For 14 crystals of two elements I computed the density and volume per atom with PBE in VASP. The table gives the results. Only the mean atomic mass is not a calculated quantity here, since it follows from the formula.

```
crystal	density (g/cm³)	mean atomic mass (u)	volume per atom (Å³)
Ru3Mo2 (R-3m)	11.1	99.02	14.8
La2O (Fmmm)	6.9	97.94	23.6
Mo3S (Cu3Au type)	8.8	79.98	15.1
PdPt2 (cubic Laves)	16.4	165.53	16.8
SrNb (rock salt)	4.7	90.26	31.6
CsI4 (F-43m)	4.0	128.10	53.0
Fe3Pt2 (R-3m)	13.4	111.54	13.8
Si2Sn5 (P4/mmm)	4.6	92.82	33.5
BiH4 (F-43m)	7.9	42.60	8.9
CuMo (P4/mmm)	9.5	79.75	13.9
InSb (Pmm2)	6.7	118.29	29.4
ZnSe3 (Pmmn)	3.8	75.57	32.8
CdTe4 (P4/mmm)	5.9	124.56	34.9
TlW (CsCl type)	16.9	194.11	19.1
```

CsI4 has the largest volume per atom in the table (53.0 Å³), and BiH4 has the smallest volume per atom (8.9 Å³). Most crystals with a larger volume per atom have a lower density. One exception is TlW: its volume per atom is larger than that of BiH4 (19.1 Å³ against 8.9 Å³), yet its density is higher (16.9 g/cm³ against 7.9 g/cm³). The higher density of TlW comes from its heavier atoms. On average they weigh 194.11 u, compared with 42.60 u for BiH4, and this outweighs the larger volume per atom of TlW. Averaged over the 3 crystals that contain molybdenum, the volume per atom is 14.6 Å³, against 27.0 Å³ for the rest.